### Crystals that contain germanium: volume per atom and shear modulus

For 13 crystals that contain germanium, the volume per atom and shear modulus were calculated with PET-OMAD-S, using UPET. The results are given in the following table.

| crystal | structure | volume per atom (Å³) | shear modulus (GPa) |
|---|---|---|---|
| HfSi4GeN8 | R3m | 9.4 | 178 |
| TiW2Si3Ge3 | Cm | 14.3 | 125 |
| Zr4Ag4Si5Ge3 | I-42m | 16.9 | 68 |
| TiWSiGe | Pmm2 | 14.8 | 67 |
| V12CdHgGe2 | Fm-3 | 13.8 | 55 |
| Zr3TaSi2Ge2 | Fmmm | 17.5 | 39 |
| Ge11Sn | P3m1 | 23.7 | 35 |
| TiPd2PtGe2 | P2/m | 15.0 | 33 |
| CaAgGe | P-62m | 20.7 | 28 |
| Ge11Pb3 | R3m | 26.5 | 22 |
| CdAg5Ge2 | Pmm2 | 17.3 | 16 |
| CsGeI3 | cubic perovskite | 39.7 | 12 |
| Na6ZnGe2 | C2/m | 24.8 | 9 |

The volume per atom was largest for CsGeI3, at 39.7 Å³, and smallest for HfSi4GeN8, at 9.4 Å³. A tendency was apparent for the shear modulus to be lower in crystals whose volume per atom was larger. This did not hold for Ge11Sn and CdAg5Ge2. The volume per atom of Ge11Sn, 23.7 Å³, exceeded that of CdAg5Ge2, 17.3 Å³, but the shear modulus of Ge11Sn was higher, at 35 GPa against 16 GPa.